### Net spin moment per atom and formation energy for a set of crystals that contain manganese

This table covers 9 crystals that contain manganese. For each, it gives the net spin moment per atom and formation energy, calculated with PBE+U in VASP 6.6.1.

| crystal | structure | net moment per atom (μB) | formation energy (eV/atom) |
|---|---|---|---|
| MnCr2Bi3O9 | Cmc2_1 | 0.7 | −1.816 |
| Ta2MnO7 | Cm | 0.1 | −2.819 |
| Mn3CrCu4O8 | R-3m | 0.9 | −1.576 |
| Mn2TeO6 | P4_2/mnm | 0.9 | −1.783 |
| Li2MnFeF7 | Imm2 | 0.0 | −2.885 |
| Mn3NiSi2O8 | Imma | 0.2 | −2.420 |
| Li3Mn2CoO6 | P1 | 0.0 | −2.017 |
| Mn2FeO4 | Imm2 | 0.1 | −1.919 |
| Li4MnCrO6 | C2/c | 0.4 | −2.221 |

- The formation energy is highest for Mn3CrCu4O8, at −1.576 eV/atom, and lowest for Li2MnFeF7, at −2.885 eV/atom.
- Net spin moment per atom and formation energy mostly rise together. A larger net spin moment per atom usually comes with a higher formation energy.
- Ta2MnO7 and Li3Mn2CoO6 go against this trend. The net spin moment per atom of Ta2MnO7 is larger (0.1 μB against 0.0 μB). Yet its formation energy is lower: −2.819 eV/atom against −2.017 eV/atom.
- Likewise, Li4MnCrO6 has a larger net spin moment per atom than Mn2FeO4 (0.4 μB vs. 0.1 μB) but a lower formation energy (−2.221 eV/atom vs. −1.919 eV/atom).
- The 3 crystals that contain chromium have a mean formation energy of −1.871 eV/atom. The others have a mean of −2.307 eV/atom.